The table below lists the minimum direct gap, mean nearest-neighbour distance and density of 7 crystals that contain oxygen. I calculated all values with PBE in VASP 6.6.1.

| crystal | structure | minimum direct gap (eV) | mean nearest-neighbour distance (Å) | density (g/cm³) |
|---|---|---|---|---|
| MgHfO3 | cubic perovskite | 1.14 | 2.203 | 6.181 |
| PbZrO3 | R3m | 3.10 | 2.124 | 7.638 |
| NaLaTi2O6 | I-42m | 2.05 | 2.077 | 4.992 |
| NaLiNb2O6 | R32 | 2.36 | 2.035 | 4.489 |
| Al2SiO5 | C2/c | 5.56 | 1.797 | 3.869 |
| InP3O9 | Cc | 4.37 | 1.572 | 3.228 |
| YH3O3 | P6_3/m | 3.78 | 1.180 | 3.753 |

No crystal in the table has a density above that of PbZrO3 (7.638 g/cm³) or below that of InP3O9 (3.228 g/cm³). A larger mean nearest-neighbour distance tends to come with a higher density here, although the pattern is not strict. There are exceptions, such as MgHfO3 and PbZrO3: MgHfO3 has the larger mean nearest-neighbour distance (2.203 Å against 2.124 Å), yet its density is lower (6.181 g/cm³ against 7.638 g/cm³).